## Band gap and effective electron mass across crystals of space group F-43m

The table lists 11 crystals of space group F-43m with their band gap and effective electron mass. I calculated all values with PBE in GPAW 26.7.0. The crystal structures were relaxed beforehand with PBEsol.

| crystal | band gap (eV) | electron mass (mₑ) |
|---|---|---|
| ZrSiO4 | 4.9 | 0.669 |
| ZnAl4CdO8 | 3.3 | 0.329 |
| MgAl4CdO8 | 3.6 | 0.346 |
| ZnIn4CdO8 | 1.2 | 0.176 |
| CsRbInAgCl6 | 0.9 | 0.272 |
| MgSc4ZnO8 | 3.7 | 0.583 |
| Al2AsP | 1.4 | 0.318 |
| BaSrZrPbO6 | 2.6 | 0.381 |
| MgZnGa4O8 | 2.9 | 0.259 |
| Sc4ZnCdO8 | 3.1 | 0.397 |
| ZnGa4CdO8 | 2.1 | 0.218 |

Of all entries, ZrSiO4 shows the largest band gap, 4.9 eV. At the other end is CsRbInAgCl6, with 0.9 eV. Where the effective electron mass is larger, the band gap is usually larger too.

CsRbInAgCl6 and ZnGa4CdO8 do not fit the tendency. With 0.272 mₑ against 0.218 mₑ, CsRbInAgCl6 has the larger effective electron mass, while its band gap of 0.9 eV is smaller than the 2.1 eV of ZnGa4CdO8. The series ZnAl4CdO8 3.3 eV, ZnGa4CdO8 2.1 eV, ZnIn4CdO8 1.2 eV varies a single element down its group. The band gap falls throughout.